The following table contains calculated Young's modulus, formation energy and elastic constant C12 for 18 crystals that contain lead. The calculations were done with MACE-MPA-0 in MACE.

| crystal | Young's modulus (GPa) | formation energy (eV/atom) | C12 (GPa) |
|---|---|---|---|
| HgRu4Pb (P-6m2) | 111 | 0.736 | 188 |
| MnCo2Pb (Heusler) | 164 | 0.250 | 131 |
| BaGe2PbO6 (Fm-3m) | 228 | -1.827 | 126 |
| TaPbAsO6 (P312) | 109 | -2.041 | 99 |
| Sr2SnPbO6 (P4/mmm) | 179 | -2.043 | 96 |
| TiPbN2 (R-3m) | 184 | -0.409 | 94 |
| PbAs2O6 (P-31m) | 135 | -1.445 | 94 |
| SrSn2PbO6 (Fm-3m) | 198 | -1.926 | 75 |
| AgAuPb2 (Heusler) | 13 | 0.035 | 49 |
| Si11Pb (P3m1) | 94 | 0.117 | 49 |
| CuPbTe2 (P4/mmm) | 42 | 0.030 | 45 |
| Pb4Te2SeS (P4/mmm) | 53 | -0.440 | 39 |
| Li4Au2SnPb (R3m) | 52 | -0.466 | 36 |
| CdPbTeSe (R3m) | 39 | -0.442 | 33 |
| Si2Ge3Pb (I-4m2) | 56 | 0.156 | 29 |
| Mg2Pb (antifluorite) | 37 | -0.049 | 25 |
| Ca3Li3CdPb (R-3m) | 25 | -0.142 | 12 |
| KPbBr3 (cubic perovskite) | 18 | -1.350 | 8 |

The elastic constant C12 ranges from 8 GPa for KPbBr3 to 188 GPa for HgRu4Pb. As a rule, though with some exceptions, I find a higher Young's modulus for crystals whose elastic constant C12 is higher. The tendency does not hold for AgAuPb2 and Si2Ge3Pb. The elastic constant C12 of AgAuPb2 is higher (49 GPa, against 29 GPa for Si2Ge3Pb). Its Young's modulus is lower (13 GPa, against 56 GPa). Another exception concerns HgRu4Pb and SrSn2PbO6. Although the elastic constant C12 of HgRu4Pb is higher (188 GPa compared with 75 GPa), its Young's modulus (111 GPa) is lower than that of SrSn2PbO6 (198 GPa).